The table lists density of states near the Fermi level, work function, mean nearest-neighbour distance and surface energy for 8 films with (110) faces, calculated with r2SCAN in the unnamed plane-wave code.

| crystal | crystal structure | film | DOS within 0.2 eV of the Fermi level (states/eV per atom) | work function (eV) | mean nearest-neighbour distance (Å) | surface energy (J/m²) |
|---|---|---|---|---|---|---|
| Y2ZnPt(110) | P4/mmm | 7.5 Å | 0.7 | 3.4 | 2.956 | 1.179 |
| V(110) | bcc | 8.4 Å | 1.5 | 4.9 | 2.466 | 2.618 |
| Pt(110) | fcc | 4.2 Å | 2.3 | 5.3 | 2.637 | 2.204 |
| AlCo(110) | CsCl type | 6.0 Å | 0.7 | 4.9 | 2.415 | 2.488 |
| V2In(110) | I4/mmm | 11.2 Å | 0.9 | 4.5 | 2.518 | 1.970 |
| Al2CoIr(110) | Heusler | 16.5 Å | 0.3 | 5.0 | 2.487 | 2.142 |
| Ca(110) | fcc | 11.7 Å | 1.3 | 2.9 | 3.876 | 0.586 |
| NiSi2(110) | fluorite | 15.2 Å | 0.2 | 4.6 | 2.295 | 1.206 |

The largest value of surface energy is found for V(110), the smallest for Ca(110). The two values are 2.618 J/m² and 0.586 J/m². The data show a tendency for a higher surface energy to go with a larger work function. V(110) and Pt(110) deviate from this tendency. V(110) has the higher surface energy of the two (2.618 J/m² against 2.204 J/m²), yet its work function is smaller than that of Pt(110) (4.9 eV against 5.3 eV).